# Tabulated effective hole mass, minimum direct gap, effective electron mass and volume per atom of crystals of space group C2/m that contain sulfur

The table below lists the effective hole mass, minimum direct gap, effective electron mass and volume per atom of 6 crystals of space group C2/m that contain sulfur, as calculated with rVV10 in the unnamed code.

```
crystal    hole mass (mₑ)  minimum direct gap (eV)  electron mass (mₑ)  volume per atom (Å³)
ZrPtS4              0.852                     0.69                 0.4                  21.4
GeSnSb4S8           0.337                     0.39                 0.2                  24.7
HfPtS4              0.824                     0.77                 0.4                  21.3
Nb2Sn3S10           0.855                     0.51                 0.6                  23.2
InSbS               0.427                     0.82                 0.1                  30.2
BiSbS3              0.752                     0.62                 0.2                  26.3
```

The largest effective electron mass in the table belongs to Nb2Sn3S10 (0.6 mₑ). The smallest belongs to InSbS (0.1 mₑ). In general, crystals with a larger effective electron mass also have a larger effective hole mass, although the relation is not strict. This does not hold for GeSnSb4S8 and InSbS. The effective electron mass is 0.2 mₑ for GeSnSb4S8 and 0.1 mₑ for InSbS, whereas the effective hole mass is 0.337 mₑ for GeSnSb4S8 and 0.427 mₑ for InSbS, so that the effective hole mass of GeSnSb4S8 is smaller. Averaged over the 3 crystals that contain antimony, the effective electron mass is 0.2 mₑ. For the others, the average is 0.5 mₑ.